# Comparison of crystals that contain carbon by calculated bulk modulus, volume per atom and Young's modulus

The table reports bulk modulus, volume per atom and Young's modulus for 11 crystals that contain carbon. These values were not measured but calculated, with MACE-MPA-0 in MACE.

| crystal | bulk modulus (GPa) | volume per atom (Å³) | Young's modulus (GPa) |
|---|---|---|---|
| Hf2Ta3WC6 (Cm) | 347.1 | 11.4 | 548.78 |
| HfCo3C2 (P6/mmm) | 316.3 | 9.5 | 429.41 |
| Ti6C5 (C2/m) | 224.2 | 11.2 | 388.96 |
| TiMo3C2N2 (P3m1) | 337.2 | 10.2 | 346.87 |
| Ta2Mo2CN (I-4m2) | 222.8 | 12.7 | 200.21 |
| SiCO4 (F-43m) | 183.7 | 13.5 | 187.91 |
| ZrAl5C6 (C2/m) | 162.8 | 10.6 | 136.28 |
| Si5Ge4C (R3m) | 79.0 | 19.6 | 97.57 |
| Ca3CdC4O12 (P-1) | 75.1 | 12.8 | 79.12 |
| GePb4C3 (P-43m) | 65.7 | 22.1 | 68.45 |
| HfSiC2 (P3m1) | 164.0 | 13.2 | 65.42 |

Values of the Young's modulus range from 65.42 GPa for HfSiC2 to 548.78 GPa for Hf2Ta3WC6. In most cases, the Young's modulus is higher where the bulk modulus is higher.

Counter to the trend, HfSiC2 shows a Young's modulus of 65.42 GPa, which is lower than the 97.57 GPa found for Si5Ge4C, even though HfSiC2 has the higher bulk modulus (164.0 GPa against 79.0 GPa). For the remaining crystals the mean Young's modulus is 188.17 GPa, whereas for the 3 crystals that contain hafnium it is 347.87 GPa.